## Crystals of space group P4/nmm that contain sulfur: lattice parameter a, density and band gap

The table lists the lattice parameter a, density and band gap of 9 crystals of space group P4/nmm that contain sulfur, calculated with r2SCAN in GPAW.

| crystal | a (Å) | density (g/cm³) | band gap (eV) |
|---|---|---|---|
| KLiS | 4.31 | 2.01 | 3.76 |
| RbNaS | 4.69 | 2.80 | 2.97 |
| CsNaS | 4.81 | 3.43 | 3.09 |
| NaCuS | 3.89 | 3.93 | 0.84 |
| ZrSiS | 3.55 | 4.90 | 0.00 |
| BaNiS2 | 4.42 | 4.96 | 0.00 |
| ZrS | 3.60 | 5.70 | 0.00 |
| Pb2TeS | 4.44 | 7.73 | 0.50 |
| Pb2SeS | 4.29 | 7.79 | 0.59 |

Across the table the density ranges from 2.01 g/cm³ for KLiS to 7.79 g/cm³ for Pb2SeS. The band gap and the density tend to move in opposite directions: where the band gap is larger, the density is usually lower. Pb2SeS goes against this tendency. Its band gap is larger than that of ZrSiS (0.59 eV against 0.00 eV), yet its density is higher (7.79 g/cm³ against 4.90 g/cm³). Averaged over the 3 crystals that contain sodium, the density is 3.39 g/cm³. For the rest it is 5.52 g/cm³.